The table lists 10 crystals of space group I-4 that contain tellurium. For each one it gives the density and lattice parameter a. All values were calculated with LDA in VASP 6.6.1.

| crystal | density (g/cm³) | a (Å) |
|---|---|---|
| ZnIn2Te4 | 6.021 | 6.04 |
| Al2CuAgTe4 | 5.519 | 6.07 |
| GaFeAg2Te4 | 6.404 | 6.12 |
| Cu2HgSnTe4 | 6.917 | 6.12 |
| VGaAg2Te4 | 6.135 | 6.15 |
| In2HgTe4 | 6.692 | 6.16 |
| GaInAg2Te4 | 6.205 | 6.28 |
| MgZnHg2Te4 | 6.591 | 6.30 |
| MgZnCdHgTe4 | 6.030 | 6.31 |
| YInAg2Te4 | 5.800 | 6.38 |

The lattice parameter a spans from 6.04 Å for ZnIn2Te4 to 6.38 Å for YInAg2Te4. The density does not tell you much about the lattice parameter a here. We see no clear trend.